Each row of the table below is one of 12 crystals of space group Fmmm. The columns give the mean nearest-neighbour distance, formation energy and density, which we calculated with PBE in SIESTA.

```
crystal   mean nearest-neighbour distance (Å)  formation energy (eV/atom)  density (g/cm³)
Rb2Bi3                                   3.41                     -0.3560             5.96
Rb2As3                                   2.95                     -0.5022             3.51
NbW2Mo2                                  2.74                     -0.0401            13.22
Ta2Mo                                    2.74                     -0.0685            14.57
VW4                                      2.70                     -0.0464            16.61
VMo4                                     2.68                     -0.0639             9.38
NbW2Si6                                  2.64                     -0.3852             8.25
TaW2Si6                                  2.64                     -0.3593             9.41
VW2Si6                                   2.60                     -0.3731             8.02
AlCuRh                                   2.51                     -0.2018             7.57
AlCuPt                                   2.50                     -0.2825            10.26
Na5In3O4                                 2.32                     -0.9595             4.00
```

Looking down the density column, we found the largest value for VW4 (16.61 g/cm³) and the smallest for Rb2As3 (3.51 g/cm³). As a rule, a higher density went along with a higher formation energy in this table. The rule was a tendency, and it had exceptions.

The trend breaks for NbW2Si6 and Rb2Bi3. Although the density of NbW2Si6 is higher (8.25 g/cm³, compared with 5.96 g/cm³ for Rb2Bi3), the formation energy of NbW2Si6 is lower (-0.3852 eV/atom, compared with -0.3560 eV/atom). The 3 crystals that contain molybdenum had a mean density of 12.39 g/cm³. For the other crystals the mean was 8.18 g/cm³.